The table lists 12 films with (110) faces with their net spin moment per atom, mean nearest-neighbour distance, density of states near the Fermi level and surface energy, all calculated with PBE in VASP.

| crystal | crystal structure | film | net moment per atom (μB) | mean nearest-neighbour distance (Å) | DOS within 0.2 eV of the Fermi level (states/eV per atom) | surface energy (J/m²) |
|---|---|---|---|---|---|---|
| CoNi2Cu(110) | P4mm | 5.3 Å | 0.760 | 2.452 | 1.459 | 2.1 |
| Co3NiB2(110) | Fmm2 | 5.4 Å | 0.590 | 2.031 | 1.084 | 2.4 |
| FeRh(110) | CsCl type | 8.5 Å | 2.098 | 2.561 | 0.862 | 1.9 |
| TiCoCu2(110) | Pmmm | 6.5 Å | 0.230 | 2.411 | 0.951 | 1.6 |
| Fe2CoNi(110) | P4/mmm | 5.4 Å | 1.972 | 2.458 | 1.127 | 2.3 |
| FeCo2Si(110) | Heusler | 4.0 Å | 1.264 | 2.376 | 0.825 | 2.0 |
| AlCoNi(110) | half-Heusler | 3.9 Å | 0.580 | 2.328 | 1.284 | 1.4 |
| Co3Ir(110) | Cmc2_1 | 13.1 Å | 1.468 | 2.486 | 1.195 | 2.7 |
| FeCoNi2(110) | Pmm2 | 6.1 Å | 1.466 | 2.448 | 1.096 | 2.0 |
| Fe(110) | fcc | 9.9 Å | 2.046 | 2.459 | 1.351 | 2.5 |
| Co(110) | fcc | 6.2 Å | 1.734 | 2.384 | 1.233 | 2.5 |
| Ni(110) | fcc | 11.2 Å | 0.667 | 2.429 | 1.839 | 2.3 |

As a tendency, the crystals with the larger net spin moments per atom are also those with the larger mean nearest-neighbour distances, with some exceptions. Compare Co(110) and CoNi2Cu(110): the net spin moment per atom is 1.734 μB for Co(110) and 0.760 μB for CoNi2Cu(110), while the mean nearest-neighbour distance is 2.384 Å and 2.452 Å. So here the larger net spin moment per atom goes with the smaller mean nearest-neighbour distance. Averaged over the 5 crystals that contain iron, the net spin moment per atom is 1.769 μB. Over the rest it is 0.861 μB.